The distance to the site's neighbours, maximum gap near the Fermi level, change in volume per atom and maximum atomic spin moment of point defects in crystals that contain yttrium

For 10 point defects in crystals that contain yttrium, the table gives the distance to the site's neighbours, maximum gap near the Fermi level, change in volume per atom and maximum atomic spin moment as calculated with PBE in Quantum ESPRESSO 7.5.

| crystal | crystal structure | defect | mean distance to neighbours (Å) | max. gap near the Fermi level (eV) | change in volume (%) | max. spin moment of an atom (μB) |
|---|---|---|---|---|---|---|
| La2YAlO6 | R-3 | 16.7% N | 2.029 | 2.74 | 1.8 | 0.60 |
| LaYTa2O8 | P2 | P-doped, cell of 24 atoms | 2.435 | 1.25 | 3.9 | 0.37 |
| YTaO4 | P2/c | 6.25% N | 2.006 | 2.62 | 0.5 | 0.48 |
| NaYZnN2 | I4mm | Sb-doped, cell of 25 atoms | 2.043 | 0.26 | 2.3 | 0.13 |
| Y2SiGeO7 | Cm | Cl-doped, cell of 33 atoms | 2.547 | 1.82 | 2.6 | 0.13 |
| Y2CBrN3 | Cmmm | 8.33% O | 1.216 | 1.47 | 2.0 | 0.03 |
| LuYSi2O7 | C2 | 14.3% N | 1.712 | 3.36 | 1.7 | 0.49 |
| Cs2NaYF6 | Fm-3m | 16.7% S | 2.769 | 3.83 | 13.0 | 0.68 |
| YAlO3 | R3 | 8.33% P | 2.606 | 2.42 | 4.8 | 0.41 |
| YF3 | Pnma | 12.5% Ti | 2.166 | 4.19 | -2.4 | 0.72 |

Where the change in volume per atom is larger, the distance to the site's neighbours is mostly larger too. A counterexample is Y2CBrN3 with 8.33% O, whose change in volume per atom of 2.0 % is larger than the -2.4 % of YF3 with 12.5% Ti, while its distance to the site's neighbours, 1.216 Å, is smaller than the 2.166 Å found for YF3 with 12.5% Ti. In the table, the largest change in volume per atom belongs to Cs2NaYF6 with 16.7% S (13.0 %) and the smallest change in volume per atom to YF3 with 12.5% Ti (-2.4 %).